**Calculated minimum direct gaps for crystals that contain tellurium**

The table contains 6 crystals that contain tellurium together with their minimum direct gaps, which were calculated with PBE in FLEUR MaX-R8.1. For the geometry, structures that had previously been relaxed with r2SCAN were used. No calculation was needed for the mean atomic mass, as it was obtained from the formula of each crystal.

| crystal | mean atomic mass (u) | minimum direct gap (eV) |
|---|---|---|
| Mg2Cd2Te2SeS (Pmm2) | 80.0 | 1.15 |
| Y2Te2O (P-6m2) | 89.8 | 0.94 |
| HfTeH2O6 (R-3) | 40.4 | 3.18 |
| TlBiTe2 (R-3m) | 167.1 | 0.44 |
| Sc2GeTe2Se2 (I-4m2) | 82.2 | 0.51 |
| InTlTe2 (I4/mcm) | 143.6 | 0.74 |

HfTeH2O6 had the largest minimum direct gap of all the crystals, 3.18 eV, whereas the minimum direct gap of TlBiTe2 was the smallest, 0.44 eV. I found that a larger minimum direct gap usually went together with a lower mean atomic mass. Y2Te2O and Sc2GeTe2Se2 went against this. With 0.94 eV, Y2Te2O had a larger minimum direct gap than Sc2GeTe2Se2, which had 0.51 eV. Even so, the mean atomic mass of Y2Te2O, 89.8 u, was higher than that of Sc2GeTe2Se2, 82.2 u.